Density of states near the Fermi level, formation energy and volume per atom of crystals of three elements

All values below are calculated results, not measurements: density of states near the Fermi level, formation energy and volume per atom of 6 crystals of three elements, obtained with LDA using VASP.

```
crystal           DOS within 0.2 eV of the Fermi level (states/eV per atom)  formation energy (eV/atom)  volume per atom (Å³)
Zn3GeTe (Pmmm)                                                         0.32                        0.19                 21.03
CdSiP2 (P3m1)                                                          0.33                        0.01                 20.92
CaCdSn (P-62m)                                                         0.13                       -0.59                 24.58
TiTaSi4 (F222)                                                         0.25                       -0.62                 13.87
CoPdSi2 (Pmc2_1)                                                       0.29                       -0.67                 12.67
Y3CdN (Pm-3m)                                                          0.78                       -1.06                 21.05
```

The density of states near the Fermi level of Y3CdN is the highest in the set (0.78 states/eV per atom), and that of CaCdSn is the lowest (0.13 states/eV per atom). Knowing the formation energy of a crystal here tells you little about its density of states near the Fermi level.